We calculated effective electron mass, effective hole mass and band gap for 8 crystals of three elements with SCAN, using VASP 6.6.1, and put the results in the table below. All structures had already been relaxed with r2SCAN+D3(BJ) before these calculations. The mean atomic mass is fixed by the formula alone and isn't an output of the calculations.

| crystal | structure | electron mass (mₑ) | mean atomic mass (u) | hole mass (mₑ) | band gap (eV) |
|---|---|---|---|---|---|
| H3C3S | P2_1/c | 2.9 | 10.16 | 0.87 | 1.6 |
| MgSn5O6 | Cm | 0.3 | 59.49 | 0.79 | 0.9 |
| MgSn5O6 | P4mm | 0.4 | 59.49 | 1.31 | 0.6 |
| MoSeS | P6_3mc | 0.6 | 68.99 | 0.81 | 0.9 |
| Sn3Se4S2 | P3m1 | 0.4 | 81.79 | 0.63 | 0.9 |
| HfPt2S6 | P-31m | 1.1 | 84.56 | 0.70 | 1.3 |
| GeSn2Se6 | C2/m | 0.3 | 87.10 | 0.42 | 0.4 |
| HgPbTe2 | R3m | 0.3 | 165.75 | 0.40 | 0.5 |

MgSn5O6 (P4mm) has the largest effective hole mass here, 1.31 mₑ. At the other end is HgPbTe2, with 0.40 mₑ. Mean atomic mass and effective hole mass mostly pull in opposite directions in this table. MgSn5O6 (P4mm) and H3C3S don't follow the trend. The mean atomic mass of MgSn5O6 (P4mm) is 59.49 u, that of H3C3S 10.16 u, yet MgSn5O6 (P4mm) has the larger effective hole mass: 1.31 mₑ against 0.87 mₑ.